Calculations with PBE, run in Quantum ESPRESSO, provide the band gap and effective hole mass of the 6 crystals that contain oxygen in the table below. PBEsol provides the relaxed crystal structures that these calculations start from.

```
crystal	band gap (eV)	hole mass (mₑ)
LaTa2AgO7 (I-4m2)	1.3	2.010
Na2IBrO6 (P2_1)	3.9	2.495
YAlGaInO6 (R3)	2.9	2.197
AlBi3O6 (R3)	2.3	1.586
Si2As3PO14 (P1)	2.8	2.382
HfTiPb2O6 (I4mm)	2.3	0.509
```

The band gap ranges from 1.3 eV for LaTa2AgO7 to 3.9 eV for Na2IBrO6. As a rule, the band gap is larger where the effective hole mass is larger. The tendency does not hold for LaTa2AgO7 and HfTiPb2O6. Although LaTa2AgO7 has a larger effective hole mass (2.010 mₑ against 0.509 mₑ), its band gap is smaller than that of HfTiPb2O6 (1.3 eV against 2.3 eV).